This section turns to 18 single layers, whose band gap and ionisation energy were computed with PBEsol+D3(BJ) as implemented in GPAW and are listed in the table that follows. The crystal structures used in these calculations had previously been relaxed with PBE+D3(BJ).

```
crystal	band gap (eV)	ionisation energy (eV)
CaCdCl4	4.02	8.1
LiBiCl4	2.79	7.4
SbPO4	4.28	6.4
BiI3	2.51	6.2
MgHgI4	1.97	6.2
ZnPS3	2.18	6.0
GeSn2Se6	0.31	5.8
Bi2TeSe2	1.13	5.7
TeO2	2.48	5.6
Bi2Sb4Te3Se6	0.84	5.4
Bi2Sb2Te3S3	0.75	5.4
Bi3SbTe6	0.86	5.2
Bi2Te3	1.06	5.2
BiSb3Te6	0.76	5.1
CaBiS2F	0.67	5.0
BiSb3Te5Se	0.71	4.9
GaCuBr4	0.30	4.8
As	0.26	4.1
```

In most cases, a crystal whose ionisation energy is higher than that of another also has the larger band gap of the two, though some pairs depart from this pattern. The comparison between GeSn2Se6 and Bi3SbTe6 does not fit this picture. The ionisation energy of GeSn2Se6 is 5.8 eV, higher than the 5.2 eV of Bi3SbTe6, but the band gap of GeSn2Se6 is smaller, at 0.31 eV compared with 0.86 eV. Of all the crystals listed, SbPO4 shows the largest band gap (4.28 eV), while the smallest band gap belongs to As (0.26 eV).